### Band gap, volume per atom and effective hole mass for a set of crystals of four elements

The table lists the band gap, volume per atom and effective hole mass of 11 crystals of four elements. All values were calculated with LDA in VASP.

```
crystal      structure  band gap (eV)  volume per atom (Å³)  hole mass (mₑ)
TaNbIn2O8           P2          3.423                 11.80            1.91
SrLa2HfO6       P2_1/c          4.397                 14.65            2.02
TaPb2BiO6         I4/m          1.149                 14.48            0.44
Y2Sc4InN7           Cm          0.401                 12.01            0.52
Ca4Hf3SnO12        P-1          4.399                 12.13            0.98
ScGaBN3           P3m1          2.442                 10.18            0.71
Rb2CaCdCl6      P4/mmm          3.728                 27.39            1.61
GaBSbP            P3m1          0.555                 18.62            0.24
LaScAl2O6          R32          3.745                  9.95            0.99
ZrTi2GeO8           Cm          2.513                 11.64            2.32
HfZnCu2Se4         I-4          0.997                 21.75            0.61
```

There is a tendency for the effective hole mass to increase with the band gap. Compare Ca4Hf3SnO12 and ZrTi2GeO8. The band gap is 4.399 eV for Ca4Hf3SnO12 and 2.513 eV for ZrTi2GeO8. The effective hole mass of Ca4Hf3SnO12, 0.98 mₑ, is nevertheless smaller than that of ZrTi2GeO8, 2.32 mₑ. For the 6 crystals that contain oxygen, the mean band gap is 3.271 eV, against 1.625 eV for the rest. SrLa2HfO6 and Ca4Hf3SnO12 have nearly the same band gap, 4.397 eV and 4.399 eV. Their effective hole masses differ clearly, 2.02 mₑ against 0.98 mₑ. Ca4Hf3SnO12 has the largest band gap, at 4.399 eV, and Y2Sc4InN7 the smallest, at 0.401 eV.